## Outward shift of the neighbours, maximum shift of a host atom and defect formation energy of point defects in crystals that contain indium

For this table I ran VASP 6.6.1 with PBEsol on 13 point defects in crystals that contain indium and took their outward shift of the neighbours, maximum shift of a host atom and defect formation energy from the output.

```
crystal      crystal structure                                                               defect  mean outward shift of neighbours (Å)  max. shift of a host atom (Å)  defect formation energy (eV)
In4SbP3                   Amm2                  In vacancy (next to 3 P and 1 Sb), cell of 31 atoms                                 −0.64                           2.27                         1.843
Al3InHg2Se8                 C2                           Se vacancy (site 1 of 4), cell of 27 atoms                                 −0.27                           1.49                         2.191
Al2Ga2InAs5                R3m                          As vacancy (next to 4 Ga), cell of 29 atoms                                 −0.21                           0.57                         3.176
AlGaIn2P4                  R3m                    Al-on-In antisite (site 2 of 2), cell of 32 atoms                                 −0.13                           0.15                        −0.823
In2Pd3PCl                  R3m                                  In-on-Cl antisite, cell of 28 atoms                                 −0.10                           0.22                         0.817
InAgSe2                  P-4m2                                  Ag-on-In antisite, cell of 32 atoms                                 −0.05                           0.07                         1.709
ScInN2                    R-3m  N vacancy, −2% biaxial strain in the (0001) plane, cell of 27 atoms                                  0.02                           0.11                         2.885
In2Se3                    P6_1                    Se-on-In antisite (4-fold site), cell of 30 atoms                                  0.02                           0.13                         3.523
InAlN2                      Cm                            N vacancy (site 1 of 6), cell of 35 atoms                                  0.03                           0.62                         2.170
AlGaIn2O4                P-3m1                            O vacancy (3-fold site), cell of 31 atoms                                  0.10                           0.36                         5.143
AlInSbN                    R3m                                  In-on-Al antisite, cell of 28 atoms                                  0.13                           0.20                         1.235
InBiSe3                      –                                  In vacancy, sheet, cell of 19 atoms                                  0.24                           0.87                         2.812
ZnIn2S4                      –                    S vacancy (next to 3 Zn), sheet, cell of 27 atoms                                  0.58                           0.64                         1.950
```

As far as I can tell, knowing the outward shift of the neighbours of a crystal in this set tells you little about its defect formation energy. The 3 crystals that contain phosphorus have a mean outward shift of the neighbours of −0.29 Å. For the others it is 0.06 Å.

The defects are neutral, and their energies are for atoms exchanged with the pure elements.